Listed below are the density and volume per atom of 10 crystals of space group Pm that contain arsenic, as calculated in the unnamed plane-wave code with PBE. The mean atomic mass requires no calculation. It is obtained from the formula of each crystal.

| crystal | mean atomic mass (u) | density (g/cm³) | volume per atom (Å³) |
|---|---|---|---|
| Mn3NiSb3As5 | 80.3 | 7.5 | 17.85 |
| NiCu3Sb3As5 | 82.4 | 6.9 | 19.80 |
| AlTlAsP | 84.3 | 5.4 | 25.73 |
| In4SbAs2P | 95.2 | 5.2 | 30.40 |
| In4SbAsP2 | 89.7 | 5.0 | 29.65 |
| AlGa2InAs4 | 72.6 | 4.8 | 25.04 |
| AlInSbAs | 84.6 | 4.7 | 29.61 |
| Ga4SbAsP2 | 67.2 | 4.7 | 23.79 |
| Li4MnFe3As4O16 | 28.8 | 4.1 | 11.61 |
| Al4SbAsP2 | 45.8 | 3.2 | 23.66 |

- Among these crystals, the volume per atom is largest for In4SbAs2P (30.40 Å³) and smallest for Li4MnFe3As4O16 (11.61 Å³).
- A tendency can be observed for the mean atomic mass to be higher in crystals whose volume per atom is larger, though not without exceptions.
- AlGa2InAs4 departs from this tendency: its volume per atom is larger than that of NiCu3Sb3As5 (25.04 Å³ against 19.80 Å³), yet its mean atomic mass is lower (72.6 u against 82.4 u).
- The 4 crystals that contain indium have a mean volume per atom of 28.67 Å³, against 20.41 Å³ for the remaining crystals.